Films with (010) faces: minimum direct gap, ionisation energy and mean nearest-neighbour distance

This table summarizes calculated values of minimum direct gap, ionisation energy and mean nearest-neighbour distance for 14 films with (010) faces. Each value comes from PBEsol, as implemented in the unnamed code.

| crystal | crystal structure | film | minimum direct gap (eV) | ionisation energy (eV) | mean nearest-neighbour distance (Å) |
|---|---|---|---|---|---|
| MgHgS2(010) | Cm | 8.2 Å | 1.799 | 6.125 | 2.4210 |
| Na2Ag3Cl5(010) | C2/m | 7.9 Å | 1.965 | 5.310 | 2.5682 |
| ZnCd2Hg2S5(010) | Cm | 6.1 Å | 1.419 | 5.746 | 2.3991 |
| TiO2(010) | Pnma | 7.5 Å | 3.365 | 7.744 | 1.8085 |
| SbPO4(010) | P2_1/m | 7.3 Å | 4.239 | 6.923 | 1.6465 |
| Zn2SeS(010) | Cm | 7.8 Å | 2.176 | 5.863 | 2.3033 |
| AlGaIn3P5(010) | Cm | 6.0 Å | 0.743 | 5.369 | 2.4091 |
| Mg5Se2S3(010) | Cm | 6.1 Å | 2.785 | 5.962 | 2.4154 |
| Ga2O3(010) | Pbcn | 5.0 Å | 1.266 | 6.573 | 1.8806 |
| AlGa4SbAs4(010) | Cm | 8.2 Å | 0.863 | 4.943 | 2.4567 |
| Na5LiC6(010) | Imm2 | 18.2 Å | 3.203 | 4.692 | 1.8802 |
| Bi2Se3(010) | Pnma | 4.1 Å | 1.142 | 5.636 | 2.6854 |
| LaTaO4(010) | P2/c | 5.7 Å | 4.318 | 6.849 | 1.9618 |
| KClO3(010) | P2_1/m | 16.8 Å | 5.129 | 6.705 | 1.7468 |

A larger minimum direct gap generally goes along with a smaller mean nearest-neighbour distance in this set. An example of an exception is provided by Mg5Se2S3(010) and Ga2O3(010). The minimum direct gap is larger for Mg5Se2S3(010) (2.785 eV) than for Ga2O3(010) (1.266 eV), but the mean nearest-neighbour distance is larger for Mg5Se2S3(010), at 2.4154 Å against 1.8806 Å.